Calculated values for crystals of four elements: shear modulus and density

Each of the 17 crystals of four elements in the table has been treated with PET-OMAD-S in UPET, and the shear modulus and density given there are the results of these calculations.

```
crystal              shear modulus (GPa)  density (g/cm³)
AlGaSbP (I-4m2)                     33.4            4.274
Mg2SiSnN4 (Pc)                      76.8            4.261
Ga2InBi2As (Cm)                     18.8            6.837
Sr2InTlCd4 (R-3m)                    9.1            7.619
Zr2HfTa3N6 (P-62m)                 151.4           12.473
YAl2In2N5 (I-4m2)                   51.3            5.356
Ag2AsPN4 (I-4)                      55.8            6.618
BaSrMg4Sb4 (C2/m)                   24.2            4.391
Zr2HfCN2 (C2/c)                    151.1            9.286
La2Al4Cu3Ag3 (Amm2)                 40.7            6.903
Zn3BeCd3Se7 (R3m)                   22.0            5.422
LiIn2AgTe4 (I-4)                    14.2            5.429
AlIn4BP6 (P3m1)                     28.5            4.251
BaTiAg2Sb4 (P4mm)                   17.7            7.443
LiMgPtSn (F-43m)                    39.1            8.689
HfMoPC (P3m1)                      119.9            9.828
ScAl6GaN8 (Pm)                      97.8            3.661
```

No clear relation between density and shear modulus emerges from this table.